**Band gap, volume per atom and density of crystals that contain carbon**

The band gap, volume per atom and density shown for the following 17 crystals that contain carbon were obtained by calculation, with PBE+D3(BJ) as the method and the unnamed code as the code. The column for mean atomic mass needs no calculation, since the formula determines it.

| crystal | structure | band gap (eV) | mean atomic mass (u) | volume per atom (Å³) | density (g/cm³) |
|---|---|---|---|---|---|
| PCS4 | I4/mmm | 0.0 | 28.54 | 15.37 | 3.08 |
| CdH4C4N2Cl2 | C2/m | 2.5 | 20.26 | 12.93 | 2.60 |
| H2C2O | P2_1 | 3.6 | 8.41 | 10.54 | 1.32 |
| WC | WC type | 0.0 | 97.93 | 10.33 | 15.74 |
| SiC | zinc blende | 1.4 | 20.05 | 10.28 | 3.24 |
| H3C2N | P2_1/c | 6.7 | 6.84 | 10.23 | 1.11 |
| PtC2 | R-3m | 0.0 | 73.03 | 10.14 | 11.96 |
| Zn2H10C8O11 | P1 | 2.6 | 13.32 | 10.02 | 2.21 |
| H4C | I-43m | 7.8 | 3.21 | 9.88 | 0.54 |
| TiC | rock salt | 0.0 | 29.94 | 9.88 | 5.03 |
| KC2 | P6/mmm | 0.0 | 21.04 | 9.86 | 3.54 |
| HC2 | P6/mmm | 0.0 | 8.34 | 9.70 | 1.43 |
| H4C5 | P2_1/c | 3.0 | 7.12 | 9.44 | 1.25 |
| H3C2 | C2/m | 4.7 | 5.41 | 9.34 | 0.96 |
| HC8 | P2 | 0.0 | 10.79 | 7.87 | 2.28 |
| Be2C | antifluorite | 1.2 | 10.01 | 6.51 | 2.55 |
| C3N | P2/m | 1.9 | 12.51 | 5.91 | 3.52 |

In most cases, a crystal whose band gap is larger has a lower density. One exception is C3N. Its band gap of 1.9 eV is larger than the 0.0 eV of HC2, but its density, 3.52 g/cm³, is higher than that of HC2, 1.43 g/cm³. Taking only the 9 crystals that contain hydrogen, the band gap averages 3.4 eV. The remaining crystals average 0.6 eV.